Using MS-B86bl as implemented in VASP 6.6.1, the band gap and mean nearest-neighbour distance were computed for 8 crystals that contain yttrium. The table summarizes these values.

| crystal | structure | band gap (eV) | mean nearest-neighbour distance (Å) |
|---|---|---|---|
| LaYN2 | P4/mmm | 0.00 | 2.562 |
| Y6Al2O | Fm-3m | 0.00 | 2.600 |
| La3YN4 | Pm-3m | 0.00 | 2.608 |
| Y6Al2C | Fm-3m | 0.00 | 2.627 |
| YGe | Cmcm | 0.00 | 2.816 |
| Y6Al2N | Fm-3m | 0.00 | 2.592 |
| YN | rock salt | 0.43 | 2.455 |
| YCuO2 | P6_3/mmc | 2.79 | 1.948 |

The mean nearest-neighbour distance and the band gap tend to move in opposite directions: most crystals with a larger mean nearest-neighbour distance have a smaller band gap. Among the crystals in the table, YGe has the largest mean nearest-neighbour distance, at 2.816 Å, and YCuO2 the smallest, at 1.948 Å.